Values of band gap and ionisation energy were calculated for 13 films with (010) faces using HSE06 in VASP 6.6.1 and are tabulated here. Geometries come from a prior relaxation with PBEsol.

```
crystal          crystal structure              film  band gap (eV)  ionisation energy (eV)
ScAlN2(010)                   C2/m             4.5 Å            1.3                    4.23
SiGe3(010)                    Imm2  19.6 Å, H-capped            0.9                    4.58
Ge3SnTe4(010)                   Cm             8.4 Å            0.8                    4.76
Ge5Te2Se2S(010)                 Cm             8.0 Å            0.9                    4.98
AlIn2SbAs2(010)               Imm2             4.3 Å            1.7                    5.13
ZnHg2Te2S(010)                Imm2             8.8 Å            1.3                    5.29
Mg3ZnO4(010)                  C2/m             7.5 Å            2.8                    5.59
Al6As5P(010)                    Cm            18.0 Å            1.6                    5.85
AlBN2(010)                  Pmc2_1             5.0 Å            3.0                    5.89
HfSnS3(010)                   Pnma             7.4 Å            2.2                    6.35
CrF2(010)                   P2_1/c             4.6 Å            2.7                    6.49
Li2AgCl3(010)                 Immm            10.5 Å            4.6                    6.84
AlInO3(010)                     Cc            12.1 Å            3.7                    7.70
```

As a rule, the ionisation energy rises as the band gap rises, although individual crystals deviate. The tendency does not hold for ScAlN2(010) and Ge3SnTe4(010). Although ScAlN2(010) has a larger band gap (1.3 eV against 0.8 eV), its ionisation energy is lower (4.23 eV against 4.76 eV).

Across the table, AlInO3(010) is at the top end of the ionisation energy range with 7.70 eV, and ScAlN2(010) is at the bottom end with 4.23 eV. Crystals that contain germanium, 3 in total, average 4.77 eV in ionisation energy, compared with 5.94 eV for the remaining ones.